### Computed minimum optical phonon frequency, transverse speed of sound and Young's modulus of selected crystals that contain arsenic

This table collects calculated minimum optical phonon frequency, transverse speed of sound and Young's modulus for 15 crystals that contain arsenic. The calculations were carried out in VASP 6.6.1 with PBE.

| crystal | min. optical phonon at Γ (cm⁻¹) | transverse speed of sound (km/s) | Young's modulus (GPa) |
|---|---|---|---|
| RuAs4 (P2_1/c) | 98 | 3.087 | 164.2 |
| Al5As4P (R3m) | 53 | 3.499 | 103.4 |
| Al4SbAs2P (P3m1) | 48 | 3.228 | 91.9 |
| ZnSnAsP (Cc) | 68 | 2.662 | 87.0 |
| Ga2SbAs (P-4m2) | 60 | 2.498 | 81.4 |
| Al2GaSb2As (P3m1) | 45 | 2.696 | 78.1 |
| GaInAs2 (P-4m2) | 60 | 2.430 | 77.4 |
| Li3As (Fm-3m) | 180 | 3.425 | 76.1 |
| Ga3InSb2As2 (Amm2) | 35 | 2.338 | 71.9 |
| AlIn3Sb3As (R3m) | 40 | 2.053 | 55.0 |
| Ca3GeAs (Pm-3m) | -26 | 2.659 | 47.4 |
| Na4VSbAs4 (I222) | 52 | 1.652 | 24.8 |
| ScAsO4 (I-4) | 64 | 1.914 | 20.1 |
| Cs3KAg2As2 (Pm) | 36 | 1.130 | 15.4 |
| CaMgAsI (Pmm2) | 39 | 1.240 | 12.8 |

- RuAs4 comes out with the highest Young's modulus in the table, 164.2 GPa, whilst CaMgAsI has the lowest Young's modulus, 12.8 GPa.
- There is a general tendency for the transverse speed of sound to be higher where the Young's modulus is higher.
- One exception concerns ZnSnAsP and Li3As. The Young's modulus is higher for ZnSnAsP (87.0 GPa) than for Li3As (76.1 GPa), while the transverse speed of sound of ZnSnAsP, at 2.662 km/s, is lower than that of Li3As, at 3.425 km/s.
- Another case that does not fit is GaInAs2 against Ca3GeAs. Although GaInAs2 has the higher Young's modulus, at 77.4 GPa rather than 47.4 GPa, its transverse speed of sound of 2.430 km/s is lower than the 2.659 km/s calculated for Ca3GeAs.
- GaInAs2 (Young's modulus 77.4 GPa) and Li3As (Young's modulus 76.1 GPa) are nearly identical in Young's modulus but not in transverse speed of sound, which is 2.430 km/s and 3.425 km/s respectively.

Negative values in this table should be read as imaginary phonon frequencies. Where one appears, the structure is not stable in the form considered.